For 6 films with (010) faces, ionisation energy, minimum direct gap and electron affinity were computed with r2SCAN+D4, using VASP, and are collected below. For the structures, a prior PBEsol relaxation was used.

| crystal | crystal structure | film | ionisation energy (eV) | minimum direct gap (eV) | electron affinity (eV) |
|---|---|---|---|---|---|
| CdBiBrO2(010) | P2_1/m | 8.4 Å | 6.6 | 3.345 | 3.2 |
| Al2GaInN4(010) | Cm | 8.1 Å | 5.7 | 1.843 | 3.8 |
| Zn3Hg2SeS4(010) | Imm2 | 5.9 Å | 5.5 | 1.413 | 4.1 |
| BiSb3Te4Se2(010) | Cm | 4.2 Å | 5.0 | 1.538 | 3.5 |
| Ag2Te(010) | P2_1/c | 8.8 Å | 4.9 | 0.391 | 4.7 |
| Sr2CN2Cl2(010) | C2/m | 10.6 Å | 4.8 | 3.800 | 1.1 |

Set side by side, minimum direct gap and electron affinity mostly run against each other, a larger minimum direct gap going with a smaller electron affinity. Compared with BiSb3Te4Se2(010), Al2GaInN4(010) has a larger minimum direct gap, 1.843 eV against 1.538 eV, and nevertheless a larger electron affinity, 3.8 eV against 3.5 eV. Looking down the electron affinity column, the values run from 1.1 eV for Sr2CN2Cl2(010) to 4.7 eV for Ag2Te(010).